## Crystals that contain lead: band gap and effective electron mass

Calculated band gap and effective electron mass of 10 crystals that contain lead are given below. Method: r2SCAN. Program: GPAW 26.7.0. Geometry relaxation was done separately, with rev-vdW-DF2. Mean atomic mass is fixed by the formula and is not a calculated quantity.

```
crystal	structure	band gap (eV)	electron mass (mₑ)	mean atomic mass (u)
Pb8Te2Se5S	Pm	0.5	0.220	146
Pb4TeSe3	P4mm	0.5	0.203	149
Sn2Pb2Se3S	Pm	0.6	0.243	115
Pb4Te2SeS	Pm	0.6	0.175	149
SnPbSeS	Pm	1.1	0.223	109
PbSe	Cmcm	1.1	0.147	143
GePbO2	P4/nmm	1.7	0.337	78
SnPbI4	P2/m	2.2	0.340	139
SnPbBr4	P2/m	2.3	0.415	108
SnPbCl4	P2/m	2.5	0.552	78
```

SnPbCl4 has the largest effective electron mass in the table (0.552 mₑ), PbSe the smallest (0.147 mₑ). The table shows a tendency toward a smaller effective electron mass in crystals with a higher mean atomic mass. Against the tendency: mean atomic mass 149 u for Pb4TeSe3 and 143 u for PbSe, effective electron mass 0.203 mₑ and 0.147 mₑ. The effective electron mass of Pb4TeSe3 is thus larger despite its higher mean atomic mass. Effective electron mass decreases at every step down the group in the series SnPbCl4 0.552 mₑ, SnPbBr4 0.415 mₑ, SnPbI4 0.340 mₑ. The mean effective electron mass is 0.202 mₑ among the 6 crystals that contain selenium and 0.411 mₑ among the others.